**Effective hole mass and formation energy of crystals of space group R3m**

Using PBEsol as implemented in CP2K, we computed the effective hole mass and formation energy of 14 crystals of space group R3m, and the table shows them side by side.

\begin{tabular}{lrr}
\hline
crystal & hole mass (mₑ) & formation energy (eV/atom) \\
\hline
Al4InSb5 & 0.138 & -0.08 \\
Al8Sb4As3P & 0.202 & -0.24 \\
GePbTeS & 0.119 & -0.33 \\
Cs4CdAsP & 1.172 & -0.36 \\
Cd2Pb3Te2S3 & 0.463 & -0.44 \\
ScInN2 & 0.898 & -0.86 \\
Y2GaInN4 & 0.611 & -0.91 \\
KNO3 & 3.301 & -1.10 \\
ZnAlInO4 & 2.199 & -2.07 \\
HfTiPb2O6 & 0.477 & -2.55 \\
BaSrTi2O6 & 1.320 & -3.24 \\
BaSrZr2O6 & 1.194 & -3.37 \\
Sr2ZrHfO6 & 1.268 & -3.42 \\
BaSrHf2O6 & 1.123 & -3.52 \\
\hline
\end{tabular}

At the top stands KNO3, whose effective hole mass of 3.301 mₑ is the largest in the table. At the other end lies GePbTeS, at 0.119 mₑ. A larger effective hole mass generally goes with a lower formation energy here, although individual crystals may not follow it. The rule does not hold for every pair. KNO3 has a larger effective hole mass than BaSrHf2O6 (3.301 mₑ against 1.123 mₑ), yet a higher formation energy (-1.10 eV/atom against -3.52 eV/atom). Those that contain oxygen, 7 in all, reach a mean effective hole mass of 1.555 mₑ, while the remaining crystals average 0.515 mₑ. With effective hole masses of 1.172 mₑ and 1.194 mₑ, Cs4CdAsP and BaSrZr2O6 are almost level in effective hole mass, but not in formation energy, where they reach -0.36 eV/atom and -3.37 eV/atom.